# Properties of crystals that contain lead: net spin moments per atom

For 10 crystals that contain lead, the net spin moments per atom were calculated with PBE, using GPAW, and are collected in the table. The geometries used here were obtained from an earlier relaxation with PBEsol. The mean atomic mass was obtained from the formula, not from the calculations.

| crystal | mean atomic mass (u) | net moment per atom (μB) |
|---|---|---|
| ZrMn2PbO6 (R3) | 50.4 | 0.199 |
| SrRu2PbO6 (Fm-3m) | 59.3 | 0.341 |
| TaFeSnPbO6 (F-43m) | 65.9 | 0.498 |
| NiMoPb2O6 (Fm-3m) | 66.5 | 0.200 |
| HfRuPb2O6 (I4/m) | 79.0 | 0.200 |
| TaFeSi2Pb2 (C2/m) | 117.9 | 0.356 |
| MnPb2TeSe2 (P3m1) | 125.8 | 0.832 |
| MnFePb4Te2Se4 (P3m1) | 125.9 | 0.729 |
| Fe3RuPb4 (R3) | 137.2 | 0.900 |
| MnFePb4 (I422) | 156.6 | 0.897 |

The net spin moment per atom ranges from 0.199 μB for ZrMn2PbO6 to 0.900 μB for Fe3RuPb4. Crystals with a higher mean atomic mass mostly have a larger net spin moment per atom as well. One exception is given by HfRuPb2O6 and TaFeSnPbO6, with values of mean atomic mass of 79.0 u and 65.9 u and values of net spin moment per atom of 0.200 μB and 0.498 μB. Here the crystal with the higher mean atomic mass, HfRuPb2O6, has the smaller net spin moment per atom. The mean net spin moment per atom is 0.288 μB for the 5 crystals that contain oxygen and 0.743 μB for all others. Values of net spin moment per atom of 0.498 μB for TaFeSnPbO6 and 0.200 μB for NiMoPb2O6 are found, despite nearly equal values of mean atomic mass of 65.9 u and 66.5 u.